# Summary of band gaps for crystals of space group P4/mbm

The table below lists the band gaps of 6 crystals of space group P4/mbm, calculated at the rSCAN level with VASP. Structural relaxation was carried out separately, with PBEsol, prior to these calculations. The mean atomic mass is not a calculated result: it follows directly from the chemical formula.

| crystal | mean atomic mass (u) | band gap (eV) |
|---|---|---|
| La2Pd2Bi | 139.93 | 0.000 |
| La2Pd2Pb | 139.57 | 0.000 |
| La2CdPd2 | 120.61 | 0.000 |
| Sr2HfTiO6 | 49.76 | 2.363 |
| Sr2TiSnO6 | 43.78 | 2.454 |
| Sr2HfSnO6 | 56.84 | 3.636 |

A higher mean atomic mass tends to go with a smaller band gap, although not in every case. Compare Sr2HfSnO6 with Sr2HfTiO6: mean atomic mass 56.84 u against 49.76 u, band gap 3.636 eV against 2.363 eV. Here the higher mean atomic mass comes with a larger band gap, contrary to the tendency. Splitting the table, the 3 crystals that contain lanthanum give a mean band gap of 0.000 eV and the others 2.818 eV.